The values in the table below are the maximum zone-centre phonon frequency without LO shift, mean nearest-neighbour distance and minimum optical phonon frequency of 13 crystals of space group Amm2 that contain sulfur, calculated with MACE-MPA-0 using MACE.

```
crystal       max. phonon at Γ, no LO shift (cm⁻¹)  mean nearest-neighbour distance (Å)  min. optical phonon at Γ (cm⁻¹)
Cd2Pb4TeSe4S                                   180                                 2.85                           −61.39
Mg2Pb4TeSe4S                                   267                                 2.80                          −116.45
MgCdSn2S4                                      295                                 2.56                            39.54
ZrHfTi2S8                                      322                                 2.49                            38.03
CaZn3S4                                        332                                 2.39                            23.11
NaLaTi2S6                                      371                                 2.44                           −57.35
SrHf2PbS6                                      383                                 2.59                            19.68
KYHf2S6                                        406                                 2.60                           −67.37
NaLaHf2S6                                      409                                 2.58                           −60.17
Cu5PS4Cl2                                      446                                 2.22                           −41.60
Ta2CS                                          559                                 2.19                           −81.83
Li12Bi4SO11                                    584                                 1.98                          −110.26
Cd2SeSO8                                      1088                                 1.70                            52.68
```

The maximum zone-centre phonon frequency without LO shift and the mean nearest-neighbour distance broadly run against each other here, so that a higher maximum zone-centre phonon frequency without LO shift usually comes with a smaller mean nearest-neighbour distance. An example that does not follow the pattern is KYHf2S6, whose maximum zone-centre phonon frequency without LO shift of 406 cm⁻¹ exceeds the 322 cm⁻¹ of ZrHfTi2S8, while the mean nearest-neighbour distance of KYHf2S6 (2.60 Å) is larger than that of ZrHfTi2S8 (2.49 Å).

The table lists the phonon frequencies, and any that are negative are really imaginary. That is the sign that the structure is not stable in this particular form.